The table lists the band gaps of 9 crystals of space group R3, calculated with PBE in VASP. The crystal structures used here had been relaxed beforehand with PBEsol. The mean atomic mass listed in the table follows from the formula of each crystal rather than from the computed results.

```
crystal    mean atomic mass (u)  band gap (eV)
Li7BiO6                    25.3          2.224
Li2BiPO6                   35.0          1.571
Li2BiAsO6                  39.4          1.774
NaNb2AgO6                  41.3          1.962
CrFe3Si4                   41.5          0.000
NbCr2AlS6                  41.6          0.000
Li2BiSbO6                  44.1          1.815
TiCd2SnO6                  48.7          2.233
CrPt3Si4                   93.7          0.000
```

In this table, the band gap does not follow the mean atomic mass in any clear way. When one element is exchanged for the next heavier member of its group, as in Li2BiPO6 1.571 eV, Li2BiAsO6 1.774 eV, Li2BiSbO6 1.815 eV, the band gap rises each time.